## Results for crystals of two elements: Fermi velocity and density of states near the Fermi level

For 8 crystals of two elements, the Fermi velocity and density of states near the Fermi level come from calculations with LDA in CP2K. The table collects them. Relaxation of the structures was done earlier, with PBEsol.

```
crystal,mean Fermi velocity (×10⁵ m/s),DOS within 0.2 eV of the Fermi level (states/eV per atom)
ZnAl2 (Immm),13.369,0.367
MgAg3 (Cu3Au type),13.006,0.277
AlCu3 (P4/mmm),10.967,0.291
ZrN (rock salt),10.593,0.319
NiSi2 (fluorite),6.857,0.293
MoN (wurtzite),3.376,0.627
TiAl (C2/m),3.328,0.654
FeNi (P4/nmm),3.093,0.913
```

Crystals with a higher Fermi velocity mostly have a lower density of states near the Fermi level. An exception to the trend: ZnAl2 has a higher Fermi velocity than AlCu3 (13.369 ×10⁵ m/s against 10.967 ×10⁵ m/s), but a higher density of states near the Fermi level (0.367 states/eV per atom against 0.291 states/eV per atom). The highest density of states near the Fermi level belongs to FeNi, at 0.913 states/eV per atom. The lowest belongs to MgAg3, at 0.277 states/eV per atom.